Calculated band gap and mean nearest-neighbour distance are given for 18 crystals that contain nitrogen. The calculations were done with SCAN in GPAW.

<table>
<tr><th>crystal</th><th>structure</th><th>band gap (eV)</th><th>mean nearest-neighbour distance (Å)</th></tr>
<tr><td>NbN</td><td>rock salt</td><td>0.000</td><td>2.199</td></tr>
<tr><td>B4AsN3</td><td>P3m1</td><td>0.000</td><td>1.613</td></tr>
<tr><td>TiN</td><td>zinc blende</td><td>0.000</td><td>1.981</td></tr>
<tr><td>TiN</td><td>rock salt</td><td>0.000</td><td>2.117</td></tr>
<tr><td>ZrN</td><td>rock salt</td><td>0.000</td><td>2.287</td></tr>
<tr><td>InN</td><td>rock salt</td><td>0.364</td><td>2.323</td></tr>
<tr><td>ScN</td><td>rock salt</td><td>0.378</td><td>2.246</td></tr>
<tr><td>GaInN2</td><td>P3m1</td><td>0.603</td><td>2.008</td></tr>
<tr><td>Sc2AlN3</td><td>P-3m1</td><td>0.833</td><td>2.160</td></tr>
<tr><td>GaN</td><td>rock salt</td><td>0.966</td><td>2.113</td></tr>
<tr><td>KTiCuN2</td><td>P-4m2</td><td>1.214</td><td>2.172</td></tr>
<tr><td>Sc2GaN3</td><td>P-3m1</td><td>1.236</td><td>2.191</td></tr>
<tr><td>NaLiNb2N4</td><td>P2/m</td><td>1.359</td><td>2.168</td></tr>
<tr><td>Sc2InN3</td><td>P-3m1</td><td>1.454</td><td>2.257</td></tr>
<tr><td>ScInN2</td><td>P3m1</td><td>1.745</td><td>2.115</td></tr>
<tr><td>NaSbN2</td><td>R-3m</td><td>2.140</td><td>2.240</td></tr>
<tr><td>GaAl3N4</td><td>P-43m</td><td>4.040</td><td>1.902</td></tr>
<tr><td>BN</td><td>wurtzite</td><td>5.732</td><td>1.557</td></tr>
</table>

In this table, no clear relation is seen between band gap and mean nearest-neighbour distance. For Sc2AlN3 0.833 eV, Sc2GaN3 1.236 eV, Sc2InN3 1.454 eV, a single element moves down its group. Each step raises the band gap.